### The band gap and ionisation energy of films with (11-20) faces from calculation

For 14 films with (11-20) faces, the table gives the band gap and ionisation energy as calculated with LAK in VASP. Prior to these calculations, the structures were relaxed with r2SCAN.

| crystal | crystal structure | film | band gap (eV) | ionisation energy (eV) |
|---|---|---|---|---|
| RbAsF6(11-20) | R-3 | 11.4 Å | 6.606 | 9.985 |
| Al2PN(11-20) | R3m | 3.5 Å | 3.231 | 6.155 |
| GaInP2(11-20) | P3m1 | 4.0 Å | 2.277 | 5.941 |
| ZnHgTeSe(11-20) | P3m1 | 6.5 Å | 1.692 | 5.699 |
| HgPbS2(11-20) | R3m | 6.1 Å | 1.786 | 5.562 |
| AlInSbP(11-20) | P3m1 | 8.5 Å | 1.768 | 5.357 |
| NaInSe2(11-20) | R-3m | 9.9 Å | 1.680 | 5.243 |
| GeSnTeSe(11-20) | R3m | 6.3 Å | 0.765 | 4.819 |
| RbYS2(11-20) | R-3m | 8.2 Å | 2.963 | 4.804 |
| NaCrS2(11-20) | R-3m | 7.1 Å | 0.740 | 4.774 |
| Si3Sn(11-20) | P3m1 | 10.0 Å, H-capped | 1.619 | 4.752 |
| CaZn2P2(11-20) | P-3m1 | 8.0 Å | 1.801 | 4.489 |
| KBiS2(11-20) | R-3m | 6.1 Å | 1.025 | 4.375 |
| Ba2TlPCl2(11-20) | P-6m2 | 8.9 Å | 0.642 | 2.920 |

The band gap ranges from 0.642 eV for Ba2TlPCl2(11-20) to 6.606 eV for RbAsF6(11-20). As a tendency, a larger band gap is found together with a higher ionisation energy. One exception is ZnHgTeSe(11-20), whose ionisation energy (5.699 eV) is higher than that of RbYS2(11-20) (4.804 eV) while its band gap (1.692 eV) is smaller than that of RbYS2(11-20) (2.963 eV).